We calculated the surface energy and work function of 11 films with (10-10) faces with PBE, using GPAW, and the results are given below.

<table>
<tr><th>crystal</th><th>crystal structure</th><th>film</th><th>surface energy (J/m²)</th><th>work function (eV)</th></tr>
<tr><td>Nb2C(10-10)</td><td>CdI2 type</td><td>21.7 Å</td><td>3.1</td><td>3.2</td></tr>
<tr><td>Ti2AlC(10-10)</td><td>P6_3/mmc</td><td>13.3 Å</td><td>2.6</td><td>3.7</td></tr>
<tr><td>TaSiC2(10-10)</td><td>P6_3mc</td><td>8.4 Å</td><td>1.6</td><td>4.0</td></tr>
<tr><td>HfTi2N3(10-10)</td><td>P-3m1</td><td>8.0 Å</td><td>2.5</td><td>4.1</td></tr>
<tr><td>MgAlAu2(10-10)</td><td>P6_3/mmc</td><td>7.6 Å</td><td>1.3</td><td>4.2</td></tr>
<tr><td>Al(10-10)</td><td>hcp</td><td>7.4 Å</td><td>0.8</td><td>4.2</td></tr>
<tr><td>Al3Ni2(10-10)</td><td>P-3m1</td><td>7.0 Å</td><td>2.1</td><td>4.5</td></tr>
<tr><td>WC(10-10)</td><td>NiAs type</td><td>10.1 Å</td><td>2.5</td><td>4.6</td></tr>
<tr><td>Cu(10-10)</td><td>P6_3/mmc</td><td>4.5 Å</td><td>1.3</td><td>4.7</td></tr>
<tr><td>Au(10-10)</td><td>hcp</td><td>20.2 Å</td><td>0.7</td><td>5.2</td></tr>
<tr><td>Pt2B(10-10)</td><td>P6_3/mmc</td><td>7.6 Å</td><td>1.2</td><td>5.3</td></tr>
</table>

A higher surface energy tended to go with a smaller work function. WC(10-10) and TaSiC2(10-10) went against this. WC(10-10) had the higher surface energy, 2.5 J/m² against 1.6 J/m², but its work function, 4.6 eV, was larger than the 4.0 eV of TaSiC2(10-10). Across the table, the 4 crystals that contain carbon had a mean surface energy of 2.5 J/m², and the others one of 1.4 J/m².